Calculations with PBEsol in Quantum ESPRESSO gave the density of states near the Fermi level and volume per atom of the 10 crystals of space group P3m1 that contain nitrogen in this table. Whether all these crystals can be made is not shown by such calculations, and some of them exist only on paper.

\begin{tabular}{lrr}
\hline
crystal & DOS within 0.2 eV of the Fermi level (states/eV per atom) & volume per atom (Å³) \\
\hline
TiNb2CN2 & 0.446 & 10.315 \\
ZrNbCN & 0.199 & 11.391 \\
AlB3Sb2N2 & 0.155 & 13.049 \\
HfNbCN & 0.174 & 11.226 \\
ZrNb3C2N2 & 0.393 & 11.024 \\
Al2GaPN2 & 0.101 & 13.617 \\
TaWMo3N5 & 0.433 & 10.081 \\
Ga2PN & 0.086 & 15.528 \\
In2AsN & 0.193 & 21.180 \\
ZrMoN2 & 0.524 & 10.883 \\
\hline
\end{tabular}

At 21.180 Å³, the volume per atom of In2AsN is the largest. At 10.081 Å³, that of TaWMo3N5 is the smallest. Crystals with a larger volume per atom mostly have a lower density of states near the Fermi level. An exception: In2AsN has a larger volume per atom than AlB3Sb2N2 (21.180 Å³ against 13.049 Å³), and still its density of states near the Fermi level of 0.193 states/eV per atom is higher than that of AlB3Sb2N2, 0.155 states/eV per atom. Another exception follows from ZrMoN2 and TaWMo3N5. Although ZrMoN2 has a larger volume per atom (10.883 Å³, against 10.081 Å³ for TaWMo3N5), its density of states near the Fermi level is higher: 0.524 states/eV per atom against 0.433 states/eV per atom. The 4 crystals that contain niobium have a mean volume per atom of 10.989 Å³, the others one of 14.056 Å³. Compare HfNbCN (volume per atom 11.226 Å³, density of states near the Fermi level 0.174 states/eV per atom) with ZrNb3C2N2 (volume per atom 11.024 Å³, density of states near the Fermi level 0.393 states/eV per atom): close in volume per atom, clearly apart in density of states near the Fermi level.